The table below lists work function and density of states near the Fermi level for 8 films with (100) faces, all calculated with PBEsol in Quantum ESPRESSO. All structures were first relaxed with PBE.

| crystal | crystal structure | film | work function (eV) | DOS within 0.2 eV of the Fermi level (states/eV per atom) |
|---|---|---|---|---|
| TaMo(100) | Cmmm | 9.7 Å | 3.97 | 1.28 |
| Ti3Al10Ag2(100) | – | 11 Å, Ag at the surface | 4.46 | 0.59 |
| TiIrSi2(100) | Pmn2_1 | 7.9 Å | 4.75 | 0.58 |
| AlGa(100) | Aem2 | 4.6 Å | 4.43 | 0.49 |
| W2SeO3(100) | – | 10 Å, Se at the surface | 4.12 | 0.45 |
| VO2(100) | – | 9 Å, O at the surface | 5.87 | 0.43 |
| NiPtSi2(100) | Pmn2_1 | 10.6 Å | 4.95 | 0.36 |
| NiPdSi2(100) | P2_1 | 13.6 Å | 4.88 | 0.36 |

Crystals with a higher density of states near the Fermi level tend to have a smaller work function. Against the trend, Ti3Al10Ag2(100) combines a higher density of states near the Fermi level than W2SeO3(100) (0.59 states/eV per atom versus 0.45 states/eV per atom) with a larger work function (4.46 eV versus 4.12 eV).